Calculated values of formation energy, elastic constant C13 and mean nearest-neighbour distance for 7 crystals of space group P3m1 follow. Method: PBE+D4. Program: CP2K.

```
crystal     formation energy (eV/atom)  C13 (GPa)  mean nearest-neighbour distance (Å)
AlBBiAs                         0.2290         23                                 2.26
Zn3HgSe2S2                     -0.6300         42                                 2.42
Al4TeSe2S                      -0.6162         11                                 2.47
Al2SbAs                        -0.2205         29                                 2.52
AlIn2Sb2P                      -0.1155         29                                 2.60
In3SbP2                        -0.1094         32                                 2.60
In4TeSe2S                      -0.4582         14                                 2.69
```

In this set, the mean nearest-neighbour distance is no guide to the elastic constant C13.

Not all crystals here are known to be makeable. Some exist only as calculated structures.